Each row gives the calculated change in volume per atom, distance to the site's neighbours and substitution energy of one of 7 magnesium-doped crystals (PBEsol, GPAW).

```
crystal  crystal structure                      defect  change in volume (%)  mean distance to neighbours (Å)  substitution energy (eV)
ZrTiC2                R-3m  Mg-doped, cell of 28 atoms                   1.2                            2.298                       4.6
GaAlAs2                R3m  Mg-doped, cell of 28 atoms                   1.0                            2.558                       0.8
AlCuTe2              I-42d  Mg-doped, cell of 32 atoms                   0.7                            2.746                      -0.2
NaH              rock salt  Mg-doped, cell of 32 atoms                  -0.1                            2.090                       1.3
Li                     hcp  Mg-doped, cell of 48 atoms                  -0.1                            3.061                      -0.1
LiC                   Immm  Mg-doped, cell of 32 atoms                  -0.3                            2.338                       1.0
Cd2SeS                P3m1  Mg-doped, cell of 36 atoms                  -0.4                            2.508                      -1.5
```

Of all entries, Mg-doped ZrTiC2 has the highest substitution energy, at 4.6 eV, while Mg-doped Cd2SeS has the lowest, at -1.5 eV. Broadly, distance to the site's neighbours and substitution energy run opposite, so a larger distance to the site's neighbours usually means a lower substitution energy. The trend fails for Mg-doped Li against Mg-doped Cd2SeS. With the larger distance to the site's neighbours (3.061 Å against 2.508 Å), Mg-doped Li has the higher substitution energy (-0.1 eV against -1.5 eV). Defect energies are for neutral defects, with atoms exchanged with the pure elements.